## Results for crystals that contain nitrogen: Young's modulus, volume per atom and bulk modulus

Each of the 11 crystals that contain nitrogen in the table was calculated with MACE-MPA-0 in MACE, and the table gives the resulting Young's modulus, volume per atom and bulk modulus.

\begin{tabular}{lrrrr}
\hline
crystal & structure & Young's modulus (GPa) & volume per atom (Å³) & bulk modulus (GPa) \\
\hline
CrMo2N3 & R-3 & 500.95 & 9.45 & 404 \\
TiNb2MoN4 & P-3m1 & 425.93 & 10.41 & 355 \\
Hf3V2N5 & R-3m & 297.42 & 10.53 & 241 \\
Lu2In3N5 & Immm & 266.31 & 12.98 & 170 \\
TaNbN2 & P321 & 265.64 & 11.35 & 355 \\
TiMoN & I-4m2 & 217.58 & 12.20 & 201 \\
HfCrN2 & P-3m1 & 211.44 & 10.68 & 146 \\
MgZr2N3Cl & P4/mmm & 182.62 & 13.89 & 151 \\
Sc2AlInN4 & P3m1 & 143.14 & 13.85 & 142 \\
SrCa3Zn2N4 & Amm2 & 104.21 & 17.11 & 78 \\
TiGe3N4O2 & P1 & 90.24 & 14.71 & 48 \\
\hline
\end{tabular}

The volume per atom ranges from 9.45 Å³ for CrMo2N3 to 17.11 Å³ for SrCa3Zn2N4. Crystals with a larger volume per atom tend to have a lower Young's modulus, though not in every case. The comparison of Lu2In3N5 with HfCrN2 runs against the tendency: the volume per atom of Lu2In3N5 is larger (12.98 Å³ against 10.68 Å³), whereas its Young's modulus is higher (266.31 GPa against 211.44 GPa). Separating the table into crystals that contain molybdenum and those that do not gives mean volumes per atom of 10.69 Å³ for the 3 in the first group and 13.14 Å³ for the rest.